Results for crystals of space group F-43m that contain molybdenum: elastic constant C11, lattice parameter a and maximum zone-centre phonon frequency without LO shift

Entries: 10 crystals of space group F-43m that contain molybdenum. Columns: elastic constant C11, lattice parameter a and maximum zone-centre phonon frequency without LO shift, as calculated with EAM in LAMMPS.

```
crystal	C11 (GPa)	a (Å)	max. phonon at Γ, no LO shift (cm⁻¹)
TiPt4Mo	270	7.2820	219
TaAlWMo	274	6.4705	282
CoNi2Mo	161	5.8522	253
AlCu2Mo	106	6.1067	252
TiCoPtMo	187	6.2160	254
AlNiWMo	175	6.2761	280
TiNiWMo	256	6.2536	272
TiTaAlMo	162	6.5437	269
TaNiWMo	299	6.2563	206
AlCuWMo	176	6.3130	273
```

The maximum zone-centre phonon frequency without LO shift ranges from 206 cm⁻¹ for TaNiWMo to 282 cm⁻¹ for TaAlWMo. Knowing the maximum zone-centre phonon frequency without LO shift of a crystal here says little about its lattice parameter a. Averaged over the 5 crystals that contain aluminium, the maximum zone-centre phonon frequency without LO shift is 271 cm⁻¹, against 241 cm⁻¹ for the remaining ones.